For 13 films with (100) faces that contain aluminium we calculated the density of states near the Fermi level and surface energy with PBE in Quantum ESPRESSO, and the table collects those values.

```
crystal,crystal structure,film,DOS within 0.2 eV of the Fermi level (states/eV per atom),surface energy (J/m²)
AlCoAg(100),I4mm,4.4 Å,1.595,1.738
TiAl2Cu(100),Imm2,5.5 Å,1.135,1.367
TaAl2Ni(100),I-4m2,7.6 Å,0.824,1.866
ZrAl3(100),I4/mmm,6.0 Å,0.713,1.708
HfAl3(100),I4/mmm,6.0 Å,0.672,1.717
TiAl3(100),I4/mmm,11.5 Å,0.639,1.807
Y2AlSi2(100),Immm,12.2 Å,0.602,1.400
TiAl4(100),C2/m,10.9 Å,0.545,1.351
AlNiPdBi(100),Pmn2_1,4.2 Å,0.530,0.974
Al5Co2(100),C2/m,12.6 Å,0.470,1.537
Al2Pt(100),I4/mcm,15.2 Å,0.423,1.370
ZnAl4Cu(100),I422,9.3 Å,0.404,0.987
AlIn2SbP2(100),I4mm,7.4 Å,0.336,0.318
```

The density of states near the Fermi level spans from 0.336 states/eV per atom for AlIn2SbP2(100) up to 1.595 states/eV per atom for AlCoAg(100). Now compare surface energy with density of states near the Fermi level: crystals with a higher surface energy mostly have a higher density of states near the Fermi level too.

Against the trend, TiAl3(100) has a higher surface energy than TiAl2Cu(100), 1.807 J/m² against 1.367 J/m², and a density of states near the Fermi level that is lower, 0.639 states/eV per atom against 1.135 states/eV per atom. Likewise for TaAl2Ni(100) and AlCoAg(100): TaAl2Ni(100) comes with the higher surface energy (1.866 J/m² versus 1.738 J/m²), and still the density of states near the Fermi level of TaAl2Ni(100) is lower than that of AlCoAg(100), 0.824 states/eV per atom as opposed to 1.595 states/eV per atom. So two crystals can match in surface energy and still differ in density of states near the Fermi level: AlCoAg(100) and HfAl3(100) have 1.738 J/m² and 1.717 J/m², but 1.595 states/eV per atom and 0.672 states/eV per atom.